The rows hold 11 crystals that contain silicon. Their density, volume per atom, maximum zone-centre phonon frequency without LO shift and heat capacity at 300 K are calculated values, obtained with PBEsol in VASP 6.6.1.

```json
[
  {"crystal": "Si7Ge", "structure": "P3m1", "density (g/cm³)": 2.749, "volume per atom (Å³)": 20.3, "max. phonon at Γ, no LO shift (cm⁻¹)": 496.80, "isobaric heat capacity at 300 K (J/(K·mol of atoms))": 20.4},
  {"crystal": "Si7Sn", "structure": "R3m", "density (g/cm³)": 3.028, "volume per atom (Å³)": 21.6, "max. phonon at Γ, no LO shift (cm⁻¹)": 487.91, "isobaric heat capacity at 300 K (J/(K·mol of atoms))": 20.7},
  {"crystal": "BaAlSiH", "structure": "P3m1", "density (g/cm³)": 3.916, "volume per atom (Å³)": 20.5, "max. phonon at Γ, no LO shift (cm⁻¹)": 1220.88, "isobaric heat capacity at 300 K (J/(K·mol of atoms))": 18.6},
  {"crystal": "LiInSi", "structure": "half-Heusler", "density (g/cm³)": 4.183, "volume per atom (Å³)": 19.8, "max. phonon at Γ, no LO shift (cm⁻¹)": 293.48, "isobaric heat capacity at 300 K (J/(K·mol of atoms))": 22.8},
  {"crystal": "ZnCu2SiSe4", "structure": "I-42m", "density (g/cm³)": 5.350, "volume per atom (Å³)": 20.8, "max. phonon at Γ, no LO shift (cm⁻¹)": 397.76, "isobaric heat capacity at 300 K (J/(K·mol of atoms))": 23.3},
  {"crystal": "WSi3C4", "structure": "P3m1", "density (g/cm³)": 5.995, "volume per atom (Å³)": 10.9, "max. phonon at Γ, no LO shift (cm⁻¹)": 830.73, "isobaric heat capacity at 300 K (J/(K·mol of atoms))": 15.5},
  {"crystal": "ScPdSi", "structure": "Pnma", "density (g/cm³)": 6.161, "volume per atom (Å³)": 16.1, "max. phonon at Γ, no LO shift (cm⁻¹)": 360.35, "isobaric heat capacity at 300 K (J/(K·mol of atoms))": 23.6},
  {"crystal": "Nb2SiAs", "structure": "P6_3/mmc", "density (g/cm³)": 7.001, "volume per atom (Å³)": 17.1, "max. phonon at Γ, no LO shift (cm⁻¹)": 433.53, "isobaric heat capacity at 300 K (J/(K·mol of atoms))": 22.6},
  {"crystal": "Ni4Si3Ge", "structure": "R3", "density (g/cm³)": 7.045, "volume per atom (Å³)": 11.5, "max. phonon at Γ, no LO shift (cm⁻¹)": 373.21, "isobaric heat capacity at 300 K (J/(K·mol of atoms))": 23.6},
  {"crystal": "ZrMoSi", "structure": "Pnma", "density (g/cm³)": 7.209, "volume per atom (Å³)": 16.5, "max. phonon at Γ, no LO shift (cm⁻¹)": 406.33, "isobaric heat capacity at 300 K (J/(K·mol of atoms))": 22.6},
  {"crystal": "Ru2Si", "structure": "P-62m", "density (g/cm³)": 9.620, "volume per atom (Å³)": 13.2, "max. phonon at Γ, no LO shift (cm⁻¹)": 471.78, "isobaric heat capacity at 300 K (J/(K·mol of atoms))": 22.8}
]
```

Sort the rows by heat capacity at 300 K, and the maximum zone-centre phonon frequency without LO shift mostly falls. Exceptions exist. Take Ni4Si3Ge: its heat capacity at 300 K, 23.6 J/(K·mol of atoms), is higher than that of LiInSi, 22.8 J/(K·mol of atoms). Yet its maximum zone-centre phonon frequency without LO shift, 373.21 cm⁻¹, is higher than that of LiInSi, 293.48 cm⁻¹.